### Minimum direct gap and mean nearest-neighbour distance for a set of crystals that contain aluminium

We calculated the minimum direct gap and mean nearest-neighbour distance of 9 crystals that contain aluminium with r2SCAN+D3(BJ) in GPAW and give the results in the table.

| crystal | structure | minimum direct gap (eV) | mean nearest-neighbour distance (Å) |
|---|---|---|---|
| Al3InAs2P2 | P3m1 | 1.494 | 2.43 |
| AlGaSbP | Pmm2 | 0.776 | 2.46 |
| AlCd2AgSe4 | I-42m | 1.322 | 2.48 |
| LiAlCd2Se4 | I-42m | 2.247 | 2.47 |
| Al2TeSe | P-6m2 | 1.701 | 2.55 |
| AlN | rock salt | 6.636 | 2.02 |
| Al2GaInN4 | P-42m | 2.437 | 1.94 |
| InAlSb2 | P-4m2 | 1.106 | 2.71 |
| AlP | P4_2/mnm | 2.181 | 2.35 |

On the whole, the minimum direct gap falls as the mean nearest-neighbour distance rises: where the mean nearest-neighbour distance is larger, the minimum direct gap tends to be smaller. This does not hold for Al2TeSe against AlGaSbP. With 2.55 Å its mean nearest-neighbour distance is larger than the 2.46 Å of AlGaSbP, but its minimum direct gap is larger: 1.701 eV compared with 0.776 eV. The mean nearest-neighbour distance is largest for InAlSb2 (2.71 Å) and smallest for Al2GaInN4 (1.94 Å).